What follows is a table of 10 point defects in crystals that contain aluminium together with their density of states near the Fermi level and distance to the site's neighbours, each value calculated with r2SCAN in the unnamed plane-wave code.

```
crystal,crystal structure,defect,DOS within 0.4 eV of the Fermi level (states/eV per atom),mean distance to neighbours (Å)
TiAl,P4/mmm,"Cd-doped, cell of 32 atoms",0.84,2.8886
ThAlRh,P-62m,"Pt-doped, cell of 27 atoms",0.58,2.7881
Ti2Al2Cu2PtIr,P-4m2,"Pb-doped, cell of 32 atoms",0.46,2.7989
Ti2AlC,P6_3/mmc,"Hf-doped, cell of 32 atoms",0.36,2.2034
Al3Ni2,P-3m1,"Fe-doped, cell of 45 atoms",0.32,2.5103
ThAl4C4,I4/m,"Zn-doped, cell of 27 atoms",0.25,2.1250
Al3Cu2,P-3m1,"Sn-doped, cell of 30 atoms",0.24,2.6098
AlCu,C2/m,20% Hg,0.23,2.7764
Al3Ir,P6_3/mmc,25% Co,0.20,2.6136
Al13Os4,C2/m,7.69% Sn,0.17,2.9095
```

Looking at the density of states near the Fermi level column, Cd-doped TiAl stands at the top with 0.84 states/eV per atom, whereas Al13Os4 with 7.69% Sn, at 0.17 states/eV per atom, has the lowest density of states near the Fermi level of the table. The distance to the site's neighbours gives little indication of the density of states near the Fermi level here, since the two do not follow each other in any clear way. A mean density of states near the Fermi level of 0.55 states/eV per atom is found for the 3 crystals that contain titanium, and one of 0.28 states/eV per atom for the remaining crystals.